**Crystals that contain caesium: calculated density, formation energy, band gap and volume per atom**

The following table gives calculated density, formation energy, band gap and volume per atom for 6 crystals that contain caesium. The calculations used r2SCAN+SOC and were carried out in the unnamed code.

| crystal | density (g/cm³) | formation energy (eV/atom) | band gap (eV) | volume per atom (Å³) |
|---|---|---|---|---|
| CsN3 (I4/mcm) | 2.0 | 1.03 | 0.000 | 36.39 |
| Cs2PtCl6 (Fm-3m) | 4.0 | -1.53 | 2.119 | 30.71 |
| Cs2PtCl5F (I4mm) | 4.1 | -1.67 | 2.140 | 29.63 |
| Cs2PtCl3F3 (Fmm2) | 4.4 | -1.94 | 2.174 | 26.26 |
| Cs2PtClF5 (I4mm) | 4.9 | -2.25 | 2.631 | 22.09 |
| Cs2PtF6 (Fm-3m) | 5.2 | -2.42 | 3.047 | 20.50 |

Density and band gap put these crystals in the same order, with no exceptions. The highest density in the table belongs to Cs2PtF6, and the lowest density belongs to CsN3.